# Crystals that contain oxygen: shear modulus, bulk modulus and transverse speed of sound

Calculated values of the shear modulus, bulk modulus and transverse speed of sound are reported here for 10 crystals that contain oxygen. All calculations used PET-OMat-S as implemented in UPET.

```
crystal,shear modulus (GPa),bulk modulus (GPa),transverse speed of sound (km/s)
IrMoO4 (P2_1/c),85,221.46,3.165
Co3O4 (Fd-3m),76,191.99,3.586
TiSnO4 (P-42_1m),87,185.15,3.983
Zn2NiO3 (P-3m1),66,173.06,3.167
Ba2TaAlO6 (Fm-3m),90,162.46,3.490
MgHgW2O8 (P2),40,115.92,2.268
MgO (zinc blende),53,113.41,4.400
CdCoC2O6 (R-3),42,102.33,3.058
NaMnO2 (C2/m),62,88.21,3.937
Li2CuWMoO8 (P1),45,78.53,2.860
```

Among the crystals listed, IrMoO4 has the highest bulk modulus (221.46 GPa) and Li2CuWMoO8 the lowest (78.53 GPa). Crystals with a higher bulk modulus tend to have a higher shear modulus as well. The tendency does not hold for Co3O4 compared with Ba2TaAlO6. Although the bulk modulus of Co3O4 is higher, 191.99 GPa as opposed to 162.46 GPa, its shear modulus of 76 GPa is lower than the 90 GPa of Ba2TaAlO6.